11 films that contain nitrogen were calculated with r2SCAN+rVV10 in VASP 6.6.1. The table gives their work function and density of states near the Fermi level. The crystal structures had been relaxed with PBEsol before these calculations.

```
crystal         crystal structure                    film  work function (eV)  DOS within 0.2 eV of the Fermi level (states/eV per atom)
Ca2N(11-20)                  R-3m                   8.9 Å               2.360                                                        0.3
NbN(11-20)                WC type                   5.9 Å               4.175                                                        0.6
ZrWN2(11-20)                P-6m2                   7.3 Å               2.818                                                        0.3
CrMoCN(11-20)                P3m1                   7.0 Å               4.184                                                        0.5
Ta3Mo3N4(110)                P4mm                   6.4 Å               3.674                                                        0.5
Ti2Mo2CN(100)               I-4m2                   6.3 Å               4.085                                                        0.7
VW2CN2(010)                  Amm2                   5.7 Å               4.575                                                        0.6
HfTiN(010)                   Cmmm                   3.7 Å               3.821                                                        1.0
RuMoN2(11-20)            P6_3/mmc                   7.1 Å               4.673                                                        0.5
Al3B2N5(001)                    –  10 Å, B at the surface               7.242                                                        0.1
Zr2HfN3(10-10)              P-3m1                   5.5 Å               3.841                                                        0.4
```

Knowing the work function of an entry says little about its density of states near the Fermi level in this table. A pair close in work function is HfTiN(010) and Zr2HfN3(10-10) (3.821 eV, 3.841 eV). Their densities of states near the Fermi level are 1.0 states/eV per atom and 0.4 states/eV per atom.